Below are 8 crystals that contain molybdenum with their band gap, effective electron mass and effective hole mass. All values were calculated with r2SCAN+rVV10 using VASP.

```
crystal,structure,band gap (eV),electron mass (mₑ),hole mass (mₑ)
WMoO6,Pmn2_1,1.65,0.82,1.748
Mo4TeS7,R3m,1.02,0.70,0.886
Mo2TeSeS2,P3m1,0.58,0.67,1.019
W2MoO6,P3m1,0.38,0.63,0.474
WMo3Te5S3,Cm,0.58,0.61,1.878
WMoSe3S,P3m1,0.98,0.55,0.856
MoTe2,R3m,0.91,0.55,1.369
W2Mo2Te5Se2S,Cm,0.81,0.53,1.304
```

The largest effective hole mass in the table belongs to WMo3Te5S3 (1.878 mₑ), the smallest to W2MoO6 (0.474 mₑ). No clear link between band gap and effective hole mass appears here.